The net spin moments per atom below were calculated for 10 crystals of space group C2/m with r2SCAN, using VASP 6.6.1. Structures come from an earlier relaxation with PBE+U. The mean atomic mass follows from the formula alone and was not calculated.

```json
[
  {"crystal": "Li4Mn3O6F", "mean atomic mass (u)": 22.0, "net moment per atom (μB)": 0.0},
  {"crystal": "Sr2LaMn3O9", "mean atomic mass (u)": 41.5, "net moment per atom (μB)": 0.7},
  {"crystal": "K2Ti7V2O19", "mean atomic mass (u)": 27.3, "net moment per atom (μB)": 0.1},
  {"crystal": "Ga2Fe2SiO8", "mean atomic mass (u)": 31.3, "net moment per atom (μB)": 0.0},
  {"crystal": "Sr3V2O6", "mean atomic mass (u)": 41.9, "net moment per atom (μB)": 0.4},
  {"crystal": "TaFe2Ag3O6", "mean atomic mass (u)": 59.4, "net moment per atom (μB)": 0.0},
  {"crystal": "Sr2Cr3O8", "mean atomic mass (u)": 35.3, "net moment per atom (μB)": 0.5},
  {"crystal": "MgV4Ni3O12", "mean atomic mass (u)": 29.8, "net moment per atom (μB)": 0.1},
  {"crystal": "TlFe5O8", "mean atomic mass (u)": 43.7, "net moment per atom (μB)": 0.3},
  {"crystal": "Cs2V2Ga2O7", "mean atomic mass (u)": 47.6, "net moment per atom (μB)": 0.0}
]
```

The mean atomic mass says little about the net spin moment per atom in this set of crystals. Sr2LaMn3O9 (41.5 u) and Sr3V2O6 (41.9 u) hardly differ in mean atomic mass, but their net spin moment per atom is 0.7 μB and 0.4 μB.